Formation energy and volume per atom computed for a set of crystals of two elements

Below are calculated formation energy and volume per atom for 11 crystals of two elements. The method throughout is SevenNet-l3i5, and the code is SevenNet 0.13.0. Keep in mind that the mean atomic mass is fixed by the formula and is not an output of the calculations.

| crystal | formation energy (eV/atom) | mean atomic mass (u) | volume per atom (Å³) |
|---|---|---|---|
| HfO2 (C2/m) | −3.51 | 70.16 | 14.683 |
| NbIr (Pmma) | −0.52 | 142.56 | 16.266 |
| CdS (NiAs type) | −0.48 | 72.23 | 21.068 |
| TiAl2 (I4_1/amd) | −0.47 | 33.94 | 15.946 |
| Ti3Fe5 (Im-3m) | −0.34 | 52.85 | 12.591 |
| PtBi2 (P31m) | −0.24 | 204.35 | 27.040 |
| SnTe (WC type) | −0.18 | 123.16 | 32.831 |
| Au2P3 (C2/m) | −0.13 | 97.37 | 19.635 |
| Al5Cu (P4/mmm) | −0.06 | 33.08 | 15.469 |
| Ag3Sn (Pmmn) | −0.02 | 110.58 | 19.538 |
| MnNi (WC type) | 0.06 | 56.82 | 10.833 |

Where the mean atomic mass is higher, the volume per atom is usually larger too. Take NbIr (mean atomic mass 142.56 u, volume per atom 16.266 Å³) and CdS (mean atomic mass 72.23 u, volume per atom 21.068 Å³). The first has the higher mean atomic mass, but its volume per atom is smaller, which goes against the trend. No crystal in the table has a volume per atom above that of SnTe (32.831 Å³) or below that of MnNi (10.833 Å³).